We report the density of states near the Fermi level, work function and mean nearest-neighbour distance of 12 films with (010) faces that contain silicon. Each value was calculated with PBEsol, as implemented in VASP.

| crystal | crystal structure | film | DOS within 0.2 eV of the Fermi level (states/eV per atom) | work function (eV) | mean nearest-neighbour distance (Å) |
|---|---|---|---|---|---|
| Ba2Si3Ge(010) | Imm2 | 7.1 Å | 0.45 | 3.20 | 2.67 |
| ZrSi(010) | Cmcm | 9.9 Å | 0.92 | 3.26 | 2.64 |
| VWSi3Ge(010) | Amm2 | 9.0 Å | 0.73 | 4.36 | 2.53 |
| TiSiGe(010) | Fdd2 | 4.3 Å | 0.76 | 4.21 | 2.48 |
| ZrIr2MoSi2(010) | Pmc2_1 | 21.7 Å | 0.62 | 3.90 | 2.47 |
| PtIrSiGe(010) | P2_1/m | 5.4 Å | 0.49 | 4.79 | 2.38 |
| NiPtSiGe(010) | Pmc2_1 | 17.7 Å | 0.40 | 4.77 | 2.34 |
| Ni2PdPtSi4(010) | – | 12 Å, Pt at the surface | 0.48 | 4.77 | 2.32 |
| NiSi(010) | Pmmn | 8.1 Å | 0.32 | 4.91 | 2.30 |
| CoNi2Si3(010) | – | 10 Å, Co at the surface | 0.41 | 4.99 | 2.29 |
| NiPdSi2(010) | P2_1/m | 5.1 Å | 0.37 | 4.61 | 2.27 |
| Ni2SiGe(010) | P2_1/m | 6.7 Å | 0.42 | 4.74 | 2.27 |

CoNi2Si3(010) has the largest work function in the table, and Ba2Si3Ge(010) has the smallest work function. A larger mean nearest-neighbour distance is, in most cases, accompanied by a smaller work function. The trend does not hold for PtIrSiGe(010) and NiPdSi2(010). Although the mean nearest-neighbour distance of PtIrSiGe(010) is larger (2.38 Å compared with 2.27 Å), its work function is larger, at 4.79 eV against 4.61 eV. The mean work function is 4.80 eV among the 6 crystals that contain nickel and 3.95 eV among the rest.